Below are 12 films with (11-20) faces with their surface energy and mean nearest-neighbour distance. The values come from PET-OMat-S calculations in UPET.

| crystal | crystal structure | film | surface energy (J/m²) | mean nearest-neighbour distance (Å) |
|---|---|---|---|---|
| AlAs(11-20) | wurtzite | 8.1 Å | 0.6 | 2.44 |
| HfSiC2(11-20) | P6_3mc | 6.7 Å | 1.4 | 1.91 |
| TiTaC(11-20) | P3m1 | 9.2 Å | 2.8 | 2.09 |
| KInS2(11-20) | R-3m | 5.9 Å | 0.3 | 2.68 |
| Al2GaCu2(11-20) | P3m1 | 8.2 Å | 0.9 | 2.49 |
| NiPdGe(11-20) | P3m1 | 6.1 Å | 1.1 | 2.40 |
| Fe2Ni2AsP(11-20) | R-3m | 5.6 Å | 1.4 | 2.23 |
| AlGa4P5(11-20) | R3m | 3.8 Å | 0.6 | 2.31 |
| Pb2SeS(11-20) | R-3m | 6.4 Å | 0.5 | 2.83 |
| HfZnO3(11-20) | R3c | 10.6 Å | 1.3 | 1.98 |
| ZnInAsTe(11-20) | R3m | 8.6 Å | 0.3 | 2.56 |
| NbWCN(11-20) | P3m1 | 5.8 Å | 2.9 | 2.08 |

On the whole, the mean nearest-neighbour distance is smaller where the surface energy is higher. The tendency does not hold for TiTaC(11-20) and HfZnO3(11-20). Although TiTaC(11-20) has the higher surface energy of the two (2.8 J/m², 1.3 J/m²), its mean nearest-neighbour distance of 2.09 Å is larger than the 1.98 Å of HfZnO3(11-20).